Below are 12 crystals that contain silicon with their density and volume per atom. All values were calculated with r2SCAN using VASP.

| crystal | structure | density (g/cm³) | volume per atom (Å³) |
|---|---|---|---|
| HfSiCN | Cm | 8.763 | 11.0 |
| Ti2Ni2PtSi | P2_1/m | 8.760 | 13.8 |
| Co2Pd3Si10 | Immm | 5.524 | 14.4 |
| Ni2Mo2SiGe3 | Pm | 7.847 | 14.7 |
| HfTiSi4 | F222 | 6.232 | 15.0 |
| Si5C | P-6m2 | 2.530 | 16.7 |
| Zr2TiTaSi4 | Pmm2 | 6.440 | 16.9 |
| ScAgSi | P-62m | 5.667 | 17.7 |
| Si6SnPb | P-42m | 4.310 | 23.8 |
| HfSiO4 | Ima2 | 3.012 | 24.9 |
| CaIn2Si2 | P4mm | 3.885 | 27.9 |
| Si7Sn9 | Cm | 4.664 | 28.1 |

As a tendency, a larger volume per atom goes with a lower density. Compare Si7Sn9 with Si5C: the volume per atom is 28.1 Å³ against 16.7 Å³, so larger for Si7Sn9, while the density of Si7Sn9 is higher, 4.664 g/cm³ against 2.530 g/cm³. Density equals mean atomic mass over volume per atom. Si7Sn9 has more room per atom than Si5C, but its atoms average 79.1 u against 25.4 u, which is enough to make it the denser of the two. Another exception is Zr2TiTaSi4. Although it has a larger volume per atom than Co2Pd3Si10 (16.9 Å³ compared with 14.4 Å³), its density of 6.440 g/cm³ is higher than the 5.524 g/cm³ found for Co2Pd3Si10. Zr2TiTaSi4 is denser than Co2Pd3Si10 despite its larger volume per atom, because its atoms are heavier on average (65.5 u against 47.9 u). Density is mean atomic mass over volume per atom, so the heavier atoms more than offset the extra room. Si5C (16.7 Å³) and Zr2TiTaSi4 (16.9 Å³) differ little in volume per atom. Their density, however, is 2.530 g/cm³ and 6.440 g/cm³ respectively. The density of HfSiCN is the highest in the table, at 8.763 g/cm³, and that of Si5C the lowest, at 2.530 g/cm³.